We calculated the density, volume per atom and formation energy of 7 crystals of space group C2 with PBEsol in GPAW. The results are collected in the table. The column with the mean atomic mass follows from the formula alone.

| crystal | density (g/cm³) | volume per atom (Å³) | formation energy (eV/atom) | mean atomic mass (u) |
|---|---|---|---|---|
| In2Ag2TeSe3 | 5.9 | 28.54 | -0.329 | 101.2 |
| TiTaSi3Ge | 7.4 | 14.49 | -0.552 | 64.3 |
| TaCrP8 | 5.0 | 15.82 | -0.362 | 48.1 |
| NbCrP8 | 4.1 | 15.80 | -0.382 | 39.3 |
| V2ZnCdO7 | 4.6 | 12.87 | -1.952 | 35.6 |
| VCrP8 | 3.9 | 14.97 | -0.410 | 35.1 |
| TiGeO4 | 2.5 | 20.56 | -2.293 | 30.7 |

In this set, TiGeO4 has the lowest formation energy, -2.293 eV/atom, and In2Ag2TeSe3 the highest, -0.329 eV/atom. The mean atomic mass and the formation energy tend to rise together: a higher mean atomic mass usually comes with a higher formation energy. TiTaSi3Ge and NbCrP8 run against this tendency. The mean atomic mass is 64.3 u for TiTaSi3Ge and 39.3 u for NbCrP8, but the formation energy of TiTaSi3Ge, -0.552 eV/atom, is lower than that of NbCrP8, -0.382 eV/atom. For V2ZnCdO7 and VCrP8, the mean atomic mass is 35.6 u and 35.1 u, nearly the same, whereas the formation energy is -1.952 eV/atom and -0.410 eV/atom. The series VCrP8 -0.410 eV/atom, NbCrP8 -0.382 eV/atom, TaCrP8 -0.362 eV/atom differs in one element only, taken down its group, and the formation energy increases throughout. Of the crystals in the table, 3 contain chromium. Their mean formation energy is -0.385 eV/atom, while the others average -1.282 eV/atom.